Calculated maximum atomic spin moment and substitution energy of magnesium-doped crystals that contain oxygen

Below, 10 magnesium-doped crystals that contain oxygen are listed together with their maximum atomic spin moment and substitution energy. All values were obtained from calculations with PBEsol in Quantum ESPRESSO 7.5.

| crystal | crystal structure | defect | max. spin moment of an atom (μB) | substitution energy (eV) |
|---|---|---|---|---|
| LiVO2 | P4/mmm | Mg-doped, cell of 32 atoms | 1.132 | 0.0 |
| ScAlGaInO6 | R3 | Mg-doped, cell of 40 atoms | 0.082 | -0.3 |
| GaHO2 | Pmn2_1 | Mg-doped, cell of 32 atoms | 0.074 | 0.6 |
| Ba2CoWO6 | Fm-3m | Mg-doped, cell of 40 atoms | 2.554 | -4.5 |
| InFe3O6 | R3 | Mg-doped, cell of 40 atoms | 3.458 | -2.1 |
| YCuO2 | R-3m | Mg-doped, cell of 28 atoms | 0.036 | -0.9 |
| AlFeBi2O6 | R3 | Mg-doped, cell of 40 atoms | 3.636 | 1.8 |
| AlCuO2 | R-3m | Mg-doped, +0.8% biaxial strain in the (0001) plane, cell of 28 atoms | 0.118 | 1.7 |
| Al4GeO8 | C2/m | Mg-doped, cell of 26 atoms | 0.186 | 3.3 |
| LiNbO3 | R-3 | Mg-doped, cell of 40 atoms | 0.060 | 0.1 |

The maximum atomic spin moment and the substitution energy vary largely independently of each other in the table.

All defects are taken as neutral. Their energies are given for atoms exchanged with the pure elements.